# Computed mean nearest-neighbour distance and ionisation energy for films that contain oxygen

We calculated the mean nearest-neighbour distance and ionisation energy of 9 films that contain oxygen. The calculations used PBE and were run in GPAW 26.7.0.

| crystal | crystal structure | film | mean nearest-neighbour distance (Å) | ionisation energy (eV) |
|---|---|---|---|---|
| TeO3(100) | Pnma | 5.3 Å | 1.867 | 8.283 |
| SiO2(110) | rutile | 12.0 Å | 1.747 | 7.969 |
| TiO2(001) | C2/m | 19.0 Å | 1.866 | 6.914 |
| ZrHfO4(010) | Cmmm | 10.4 Å | 2.037 | 6.877 |
| Nb2O5(100) | C2/m | 12.9 Å | 1.850 | 5.850 |
| Ta2O5(010) | Pmmn | 19.7 Å | 1.929 | 5.596 |
| NaAuO2(100) | C2/m | 8.9 Å | 2.144 | 5.509 |
| Zn3CdO4(10-10) | – | 11 Å, Cd at the surface | 1.997 | 5.021 |
| ZrO2(100) | P4_2/nmc | 5.4 Å | 2.057 | 4.934 |

At the top of the range in ionisation energy is TeO3(100), with 8.283 eV. At the bottom is ZrO2(100), with 4.934 eV. The ionisation energy and the mean nearest-neighbour distance tend to move in opposite directions. A higher ionisation energy usually comes with a smaller mean nearest-neighbour distance. An exception to the trend: TeO3(100) has a higher ionisation energy than Nb2O5(100) (8.283 eV against 5.850 eV), but a larger mean nearest-neighbour distance (1.867 Å against 1.850 Å).